## Films that contain molybdenum and their calculated work function and density of states near the Fermi level

The following table holds calculated values. It gives the work function and density of states near the Fermi level for 15 films that contain molybdenum. The calculations used PBEsol in VASP.

```
crystal           crystal structure                    film  work function (eV)  DOS within 0.2 eV of the Fermi level (states/eV per atom)
MoO2(001)                  P4_2/mnm                   4.7 Å                 3.2                                                        0.3
OsMo(11-20)                 WC type                   8.3 Å                 4.4                                                        0.8
TaMoSi2Ge2(100)                C2/m                  12.2 Å                 4.2                                                        0.6
Ti2Ta5W5Mo3(100)                  –  8 Å, Ti at the surface                 3.8                                                        1.0
Nb2WMo2(100)                   C2/m                  19.5 Å                 3.8                                                        0.6
W2MoSi6(100)                   C2/m                  15.6 Å                 4.5                                                        0.3
Ni3Mo2P(10-10)             P6_3/mmc                  12.2 Å                 4.8                                                        1.1
MoCS(010)                    Cmc2_1                  20.2 Å                 4.9                                                        0.4
Pd8Mo(110)                   I4/mmm                  17.4 Å                 5.0                                                        0.9
Ta2NbWMo2(010)                 Cmm2                   6.9 Å                 4.8                                                        1.0
CoMo(101)                    P4/mmm                  12.8 Å                 5.1                                                        1.0
TaWMo(100)                        –  8 Å, Mo at the surface                 4.2                                                        1.0
Ta3Co2Mo(110)                  Fmm2                   8.5 Å                 4.4                                                        1.1
WMo(001)                     P2_1/m                  10.3 Å                 4.3                                                        0.8
W5Mo(010)                      Cmmm                   8.9 Å                 4.9                                                        0.7
```

No clear link between the work function and the density of states near the Fermi level appears in this table. The largest work function belongs to CoMo(101). The smallest work function belongs to MoO2(001).